## Summary of volume per atom and density of states near the Fermi level for crystals of space group Pmm2

The table below lists the volume per atom and density of states near the Fermi level of 7 crystals of space group Pmm2, as calculated with PBE+D3(BJ) in VASP. Unlike the other columns, the mean atomic mass derives from the chemical formula alone.

```
crystal    mean atomic mass (u)  volume per atom (Å³)  DOS within 0.2 eV of the Fermi level (states/eV per atom)
Cu3AsP                       59                  15.8                                                        0.5
ZnCdSn2O4                    60                  17.0                                                        0.1
AlB3As4                      45                  19.3                                                        0.1
MgSnI2O2                     71                  22.2                                                        0.2
MgPbI2O2                     86                  23.9                                                        0.5
ScAgSeO                      62                  25.9                                                        0.2
HgSnTeSe                    131                  27.6                                                        0.2
```

- At 27.6 Å³, the volume per atom of HgSnTeSe is the largest in this set. That of Cu3AsP, at 15.8 Å³, is the smallest.
- As a rule, though not without exceptions, the crystals with the higher mean atomic mass are also those with the larger volume per atom.
- The tendency is not followed by Cu3AsP and AlB3As4. Here Cu3AsP has the higher mean atomic mass, 59 u compared with 45 u, while its volume per atom of 15.8 Å³ is smaller than the value of 19.3 Å³ for AlB3As4.

Whether all of these crystals can be made is not shown by calculations of this kind. Several may exist only on paper.